Here we compare 12 point defects in crystals that contain silicon by their change in volume per atom, maximum gap near the Fermi level and distance to the site's neighbours. All values come from calculations with HSE06 in the unnamed code.

```
crystal        crystal structure                      defect  change in volume (%)  max. gap near the Fermi level (eV)  mean distance to neighbours (Å)
CdSiP2                     I-42d  Au-doped, cell of 40 atoms                 -0.86                                1.34                             2.46
Ag2HgSiTe2Se2                 C2  Al-doped, cell of 32 atoms                 -0.60                                0.48                             2.60
BaSi2                       Pnma  Mn-doped, cell of 24 atoms                  0.11                                0.56                             2.60
SiO2                       I-42d  Fe-doped, cell of 24 atoms                  0.68                                2.25                             1.75
Ag2SiTe3                  Cmc2_1  Hg-doped, cell of 36 atoms                  0.85                                0.79                             2.88
ZnAg2SiS4                     Pc  Cd-doped, cell of 32 atoms                  1.66                                2.82                             2.52
Si3N4                     P6_3/m                    4.17% Nb                  1.76                                2.05                             1.97
HfSiO4                  I4_1/amd  Pd-doped, cell of 48 atoms                  1.88                                3.64                             1.86
SiB3                        Imma  Sn-doped, cell of 32 atoms                  2.52                                1.67                             2.17
ZrSiO4                  I4_1/amd  Se-doped, cell of 48 atoms                  3.32                                4.47                             2.10
SiC                          R3m                    14.3% Sb                  6.76                                1.42                             2.13
Ca3SiO                      Imma                       25% S                  9.02                                1.09                             2.65
```

In most cases, a crystal with a larger maximum gap near the Fermi level shows a smaller distance to the site's neighbours. Cd-doped ZnAg2SiS4 runs against this tendency: its maximum gap near the Fermi level is larger than that of SiC with 14.3% Sb (2.82 eV against 1.42 eV), yet its distance to the site's neighbours is larger (2.52 Å against 2.13 Å). Compare Se-doped ZrSiO4 with Fe-doped SiO2 as well. Here the larger maximum gap near the Fermi level belongs to Se-doped ZrSiO4 (4.47 eV, while Fe-doped SiO2 has 2.25 eV), and still Se-doped ZrSiO4 shows a larger distance to the site's neighbours, namely 2.10 Å against 1.75 Å. The maximum gap near the Fermi level ranges from 0.48 eV for Al-doped Ag2HgSiTe2Se2 to 4.47 eV for Se-doped ZrSiO4. The 4 crystals that contain oxygen have a mean maximum gap near the Fermi level of 2.86 eV, the others a mean of 1.39 eV.